Calculated density, bulk modulus and mean nearest-neighbour distance of crystals of space group Pm-3m that contain bromine

The table below lists the density, bulk modulus and mean nearest-neighbour distance of 11 crystals of space group Pm-3m that contain bromine, calculated with PET-OMAD-S in UPET 0.3.1.

```
crystal   density (g/cm³)  bulk modulus (GPa)  mean nearest-neighbour distance (Å)
Na3LiBr4            3.321                  22                                2.913
Rb4IBr3             3.467                  13                                3.488
Na4Br3Cl            3.027                  22                                2.931
Na3AgBr4            4.139                  30                                2.920
K4Br3Cl             2.632                  16                                3.241
Rb3AgBr4            4.016                  22                                3.282
Li4IBr3             3.816                  28                                2.779
K4HBr3              2.466                  15                                3.221
Rb3NaBr4            3.321                  15                                3.345
Cu3AgBr4            6.538                  66                                2.697
Rb4Br3Cl            3.291                  15                                3.389
```

Across the table, mean nearest-neighbour distance and bulk modulus tend to move in opposite directions: where the mean nearest-neighbour distance is larger, the bulk modulus is mostly lower. For Rb3AgBr4 and K4HBr3, the tendency is reversed. Although Rb3AgBr4 has the larger mean nearest-neighbour distance (3.282 Å against 3.221 Å), its bulk modulus of 22 GPa is higher than that of K4HBr3, 15 GPa.

The 3 crystals that contain silver have a mean bulk modulus of 39 GPa, while the others average 18 GPa. Of all entries, Cu3AgBr4 has the highest bulk modulus (66 GPa) and Rb4IBr3 the lowest (13 GPa).